The density, band gap and volume per atom given here for 18 crystals of space group R3 come from PBE calculations in the unnamed plane-wave code. Calculations with PBE usually give smaller band gaps than measurements do.

```
crystal     density (g/cm³)  band gap (eV)  volume per atom (Å³)
Si7Sn                 3.287           0.00                 19.91
Co3RuSi4              6.996           0.00                 11.58
Ti3InO6               5.184           0.00                 11.35
Y3Au3Se5S             6.518           0.00                 27.27
Ni4Si3Sn              7.004           0.00                 12.97
TiRu2BiO6             7.689           0.00                 11.99
FeCuSn2O6             6.274           0.00                 11.98
Co3PdSi3Ge            7.528           0.00                 12.14
Ga7Sb3As4             5.197           0.00                 26.32
CoSbO3                6.255           0.00                 12.14
MnBiO3                8.246           0.32                 12.56
MgCdSn2O6             6.219           1.64                 12.55
AlInO3                5.827           2.32                 10.82
Al3BiO6               6.219           2.73                 10.30
ScAl2BiO6             6.250           3.02                 10.73
LuAlGa2O6             6.894           3.22                 10.54
Li7NbO6               2.994           3.75                  9.41
ScAl3O6               3.889           5.13                  9.47
```

The largest volume per atom belongs to Y3Au3Se5S (27.27 Å³), the smallest volume per atom to Li7NbO6 (9.41 Å³). As a rule, the volume per atom is smaller where the band gap is larger. MgCdSn2O6 is an exception: its band gap is larger than that of Ti3InO6 (1.64 eV against 0.00 eV), yet its volume per atom is larger (12.55 Å³ against 11.35 Å³). MnBiO3 is also an exception: its band gap is larger than that of Co3RuSi4 (0.32 eV against 0.00 eV), yet its volume per atom, 12.56 Å³, is larger than the 11.58 Å³ of Co3RuSi4.